Calculations with r2SCAN+D3(BJ) in the unnamed code give the densities of states near the Fermi level of the 8 crystals that contain nitrogen collected in the table. The crystal structures had been relaxed beforehand with another method, PBEsol. The mean atomic mass follows from the formula of each crystal and is not among the calculated results.

```
crystal         DOS within 0.2 eV of the Fermi level (states/eV per atom)  mean atomic mass (u)
TaNbCN (P3m1)                                                       0.554                    75
TaRuCN (P3m1)                                                       0.323                    77
VNF (Cmmm)                                                          0.132                    28
Al3PN2 (P3m1)                                                       0.101                    23
SrCu2N2 (P2/m)                                                      0.629                    49
ZrTi3N4 (C2/m)                                                      0.394                    36
Al3SbN2 (P3m1)                                                      0.138                    38
Al3AsN2 (P3m1)                                                      0.174                    31
```

Of all the crystals listed, SrCu2N2 has the highest density of states near the Fermi level (0.629 states/eV per atom) and Al3PN2 the lowest (0.101 states/eV per atom). There is a tendency for mean atomic mass and density of states near the Fermi level to go together: a higher mean atomic mass generally comes with a higher density of states near the Fermi level. Not every pair fits, however. For TaRuCN and SrCu2N2 the mean atomic mass is 77 u and 49 u, and the density of states near the Fermi level is 0.323 states/eV per atom and 0.629 states/eV per atom, so the higher mean atomic mass here goes with the lower density of states near the Fermi level. Averaged over the 3 crystals that contain aluminium, the density of states near the Fermi level is 0.138 states/eV per atom. Over the remaining crystals it is 0.406 states/eV per atom.